For 12 carbon vacancies, I calculated the defect formation energy and outward shift of the neighbours with PET-OMAD-S as implemented in UPET. The results are collected in the following table.

```
crystal     crystal structure                                                              defect  defect formation energy (eV)  mean outward shift of neighbours (Å)
La3InC                  Pm-3m                                         C vacancy, cell of 39 atoms                          -0.6                                 0.124
Ti2Ta2NbC5               C2/m           C vacancy (next to 1 Nb, 2 Ta and 3 Ti), cell of 29 atoms                           0.6                                 0.098
Zr2CN                    Pmmm  C vacancy, +3% biaxial strain in the (100) plane, cell of 31 atoms                           1.4                                 0.097
MoSi4C5                   R3m                           C vacancy (site 4 of 5), cell of 39 atoms                           2.9                                 0.086
SiC                    P6_3mc                           C vacancy (site 1 of 3), cell of 47 atoms                           3.3                                 0.080
Hf3C2N                 I4/mmm                                         C vacancy, cell of 29 atoms                           1.9                                 0.076
HfTi2CN2                 P3m1                                         C vacancy, cell of 23 atoms                           1.5                                 0.066
Hf8C5                    R-3m                           C vacancy (site 1 of 3), cell of 25 atoms                           2.9                                 0.049
Al8Si3C3                   Cm                           C vacancy (site 3 of 3), cell of 27 atoms                           1.1                                -0.044
MoSi3C4                  P3m1                           C vacancy (site 3 of 4), cell of 31 atoms                           1.3                                -0.128
NbSiC2                   P3m1                          C vacancy (next to 4 Nb), cell of 31 atoms                           0.6                                -0.160
Si7C3                     R3m                           C vacancy (site 3 of 3), cell of 29 atoms                          -0.9                                -0.247
```

I could not identify a clear trend linking the outward shifts of the neighbours to the defect formation energies in this set.

I treat all defects as neutral, and the reference for exchanged atoms is the pure elements.